The maximum atomic spin moments of 6 crystals that contain nickel were computed with CP2K, using LDA, and are shown in the following table. Structural relaxation was done beforehand, with r2SCAN. Mind that the mean atomic mass is not calculated here. It is fixed by the chemical formula.

| crystal | structure | mean atomic mass (u) | max. spin moment of an atom (μB) |
|---|---|---|---|
| Fe3NiB2 | Cmcm | 41 | 2.2 |
| Co6Ni2Si3Ge | Pm | 52 | 0.6 |
| LaNi5 | P6/mmm | 72 | 0.3 |
| Mg2ZnNiO4 | Pm | 30 | 1.5 |
| CoNi2 | CdI2 type | 59 | 1.8 |
| Cr3NiAs4 | P-3m1 | 64 | 3.0 |

Sorting the crystals by maximum atomic spin moment does not bring the mean atomic mass into any recognisable order. No crystal in the table exceeds the maximum atomic spin moment of Cr3NiAs4, which is 3.0 μB, and none falls below that of LaNi5, which is 0.3 μB.